Table of density of states near the Fermi level and maximum atomic spin moment: point defects in crystals that contain titanium

Below are the density of states near the Fermi level and maximum atomic spin moment of 7 point defects in crystals that contain titanium, all calculated in SIESTA 5.4.2 at the LDA level. Each structure was first relaxed with PBEsol.

```
crystal    crystal structure                              defect  DOS within 0.4 eV of the Fermi level (states/eV per atom)  max. spin moment of an atom (μB)
ZrTiF6                 Fm-3m          Hf-doped, cell of 32 atoms                                                        0.5                              1.40
Hf2TiVO8                P2/m  V-on-Hf antisite, cell of 24 atoms                                                        0.3                              1.02
TiVSi4                  Amm2          Mn-doped, cell of 36 atoms                                                        0.5                              1.02
Ti2Nb2CN3               Pmmm           V-doped, cell of 32 atoms                                                        0.4                              0.77
Ti2Al3Co                P4mm                            16.7% Zn                                                        0.8                              0.01
TiCo3             Cu3Au type          Mo-doped, cell of 32 atoms                                                        1.3                              0.00
Ti3AlCu6                Amm2                            16.7% Co                                                        0.7                              0.00
```

The density of states near the Fermi level mostly falls as the maximum atomic spin moment rises: a larger maximum atomic spin moment tends to come with a lower density of states near the Fermi level. Compare Hf-doped ZrTiF6 and the V-on-Hf antisite in Hf2TiVO8: the maximum atomic spin moment is 1.40 μB against 1.02 μB, so larger for Hf-doped ZrTiF6, but the density of states near the Fermi level of Hf-doped ZrTiF6, 0.5 states/eV per atom, is higher than the 0.3 states/eV per atom of the V-on-Hf antisite in Hf2TiVO8.